The table lists the ionisation energy, minimum direct gap, surface energy and electron affinity of 11 films with (11-20) faces that contain sulfur, calculated with r2SCAN in GPAW 26.7.0.

| crystal | crystal structure | film | ionisation energy (eV) | minimum direct gap (eV) | surface energy (J/m²) | electron affinity (eV) |
|---|---|---|---|---|---|---|
| ZnHgTeS(11-20) | P3m1 | 4.3 Å | 5.97 | 2.40 | 0.19 | 3.6 |
| CdHgTeS(11-20) | R3m | 6.7 Å | 5.54 | 1.55 | 0.24 | 4.0 |
| Zn2TeS(11-20) | R3m | 8.1 Å | 5.74 | 2.33 | 0.26 | 3.4 |
| KBiS2(11-20) | R-3m | 8.3 Å | 4.54 | 2.40 | 0.31 | 2.2 |
| CdPbSeS(11-20) | P3m1 | 4.1 Å | 5.39 | 1.72 | 0.32 | 4.3 |
| CdS(11-20) | wurtzite | 6.2 Å | 6.30 | 2.40 | 0.46 | 3.9 |
| Cd2SeS(11-20) | R-3m | 3.9 Å | 5.53 | 1.32 | 0.47 | 4.2 |
| Mg3Se2S(11-20) | P3m1 | 4.1 Å | 6.36 | 3.43 | 0.48 | 3.0 |
| BaNa2S2(11-20) | P-3m1 | 6.8 Å | 4.35 | 2.60 | 0.60 | 1.9 |
| BaS(11-20) | NiAs type | 8.7 Å | 4.29 | 2.50 | 0.64 | 1.8 |
| NaYS2(11-20) | R-3m | 9.8 Å | 4.91 | 2.23 | 0.97 | 2.7 |

In general, the minimum direct gap was smaller where the electron affinity was larger. ZnHgTeS(11-20) and NaYS2(11-20) went against this tendency. ZnHgTeS(11-20) had the larger electron affinity (3.6 eV against 2.7 eV), yet its minimum direct gap (2.40 eV) was larger than that of NaYS2(11-20) (2.23 eV). For the 4 entries that contain cadmium, the mean minimum direct gap came to 1.75 eV. For the others it came to 2.56 eV. The largest minimum direct gap in the table belonged to Mg3Se2S(11-20) (3.43 eV), the smallest to Cd2SeS(11-20) (1.32 eV).